Here we look at 17 crystals of space group Pmmn. For each one, the table gives the Debye temperature, Poisson's ratio and density, calculated with PBEsol using the unnamed plane-wave code.

```json
[
  {"crystal": "ZrNbC2", "elastic Debye temperature (K)": 749.63, "Poisson's ratio": 0.2131, "density (g/cm³)": 7.32},
  {"crystal": "RuC2", "elastic Debye temperature (K)": 539.18, "Poisson's ratio": 0.2938, "density (g/cm³)": 7.49},
  {"crystal": "VNi4Mo", "elastic Debye temperature (K)": 499.39, "Poisson's ratio": 0.3149, "density (g/cm³)": 9.24},
  {"crystal": "Nb2O5", "elastic Debye temperature (K)": 481.69, "Poisson's ratio": 0.3503, "density (g/cm³)": 4.54},
  {"crystal": "ZrHfO4", "elastic Debye temperature (K)": 435.62, "Poisson's ratio": 0.3390, "density (g/cm³)": 8.38},
  {"crystal": "V2O5", "elastic Debye temperature (K)": 426.19, "Poisson's ratio": 0.2734, "density (g/cm³)": 3.39},
  {"crystal": "KV2O5", "elastic Debye temperature (K)": 409.94, "Poisson's ratio": 0.2246, "density (g/cm³)": 3.21},
  {"crystal": "VPdPt", "elastic Debye temperature (K)": 390.85, "Poisson's ratio": 0.3053, "density (g/cm³)": 13.92},
  {"crystal": "Ta2O5", "elastic Debye temperature (K)": 389.93, "Poisson's ratio": 0.3748, "density (g/cm³)": 7.61},
  {"crystal": "RbV2O5", "elastic Debye temperature (K)": 358.71, "Poisson's ratio": 0.2481, "density (g/cm³)": 3.61},
  {"crystal": "Ag2SiO3", "elastic Debye temperature (K)": 313.70, "Poisson's ratio": 0.3795, "density (g/cm³)": 6.41},
  {"crystal": "NiPtGe", "elastic Debye temperature (K)": 281.20, "Poisson's ratio": 0.3777, "density (g/cm³)": 13.22},
  {"crystal": "Ag2GeO3", "elastic Debye temperature (K)": 275.59, "Poisson's ratio": 0.3822, "density (g/cm³)": 6.90},
  {"crystal": "CuAg", "elastic Debye temperature (K)": 258.36, "Poisson's ratio": 0.3827, "density (g/cm³)": 10.03},
  {"crystal": "LiAgCl2", "elastic Debye temperature (K)": 221.24, "Poisson's ratio": 0.3663, "density (g/cm³)": 4.15},
  {"crystal": "NaAgCl2", "elastic Debye temperature (K)": 205.25, "Poisson's ratio": 0.3601, "density (g/cm³)": 3.98},
  {"crystal": "Nb2Se5", "elastic Debye temperature (K)": 119.14, "Poisson's ratio": 0.4059, "density (g/cm³)": 4.73}
]
```

In this table, a higher Debye temperature mostly comes with a lower Poisson's ratio. We should read this as a tendency, since not every pair of crystals follows it. Nb2O5 does not follow this pattern. Its Debye temperature of 481.69 K is higher than the 358.71 K of RbV2O5, yet its Poisson's ratio, 0.3503, is higher than that of RbV2O5 (0.2481). We can split the table into two groups. The 5 crystals that contain silver have an average Debye temperature of 254.83 K, and the other crystals average 423.46 K. Among these crystals, the Debye temperature is highest for ZrNbC2, where it reaches 749.63 K. It is lowest for Nb2Se5, at 119.14 K.